Here are 8 crystals that contain gallium with their mean nearest-neighbour distance and bulk modulus. The values come from MACE-MPA-0 calculations run in MACE.

<table>
<tr><th>crystal</th><th>structure</th><th>mean nearest-neighbour distance (Å)</th><th>bulk modulus (GPa)</th></tr>
<tr><td>Mg6ScAl2GaO12</td><td>Pm</td><td>1.96</td><td>143</td></tr>
<tr><td>MgScGa3CdO8</td><td>R3m</td><td>2.04</td><td>151</td></tr>
<tr><td>Al4Ga4AsP3N4</td><td>R3m</td><td>2.06</td><td>89</td></tr>
<tr><td>La2YGaO6</td><td>R-3</td><td>2.12</td><td>123</td></tr>
<tr><td>Li2TaVGa2S8</td><td>C2/m</td><td>2.40</td><td>57</td></tr>
<tr><td>GaNi3Bi</td><td>P-6m2</td><td>2.44</td><td>112</td></tr>
<tr><td>Al2Ga2In2SbAs5</td><td>C2</td><td>2.54</td><td>58</td></tr>
<tr><td>Ga2In2Sb3As</td><td>R3m</td><td>2.68</td><td>46</td></tr>
</table>

As a rule, though with exceptions, the mean nearest-neighbour distance is smaller where the bulk modulus is higher. MgScGa3CdO8 and Mg6ScAl2GaO12 go against this. MgScGa3CdO8 has the higher bulk modulus of the two (151 GPa against 143 GPa), yet its mean nearest-neighbour distance is larger: 2.04 Å against 1.96 Å. Ga2In2Sb3As has the largest mean nearest-neighbour distance in the table at 2.68 Å, and Mg6ScAl2GaO12 the smallest at 1.96 Å.